Computed maximum atomic spin moments for crystals that contain bismuth

Listed here are 11 crystals that contain bismuth with their maximum atomic spin moments, calculated with LDA in SIESTA 5.4.2. The crystal structures had been relaxed beforehand with PBE. Unlike the other columns, the mean atomic mass comes from the formula, not from the calculations.

```
crystal     structure  mean atomic mass (u)  max. spin moment of an atom (μB)
FeRuBi2O6          R3                 67.09                               3.6
BiFeO3            R3m                 62.56                               3.7
BiFeO3            R3c                 62.56                               3.6
BaVBi2         I4/mmm                151.56                               2.0
VBiN2F2          Cmmm                 54.32                               1.0
MnBiO3             R3                 62.38                               4.1
Mn2CuBiTe4         Cm                111.60                               4.6
BaMnBiP        I4/mmm                108.06                               3.4
BaMnBiSb       I4/mmm                130.75                               3.8
SrMnFeBiO6         R3                 50.34                               3.8
BaMnBiAs       I4/mmm                119.04                               3.7
```

The largest maximum atomic spin moment in the table is that of Mn2CuBiTe4, 4.6 μB. The smallest is that of VBiN2F2, 1.0 μB. The mean atomic mass shows no clear trend with the maximum atomic spin moment. The 6 crystals that contain manganese have a mean maximum atomic spin moment of 3.9 μB. The others have a mean of 2.8 μB. The maximum atomic spin moment increases steadily down the group (BaMnBiP 3.4 μB, BaMnBiAs 3.7 μB, BaMnBiSb 3.8 μB).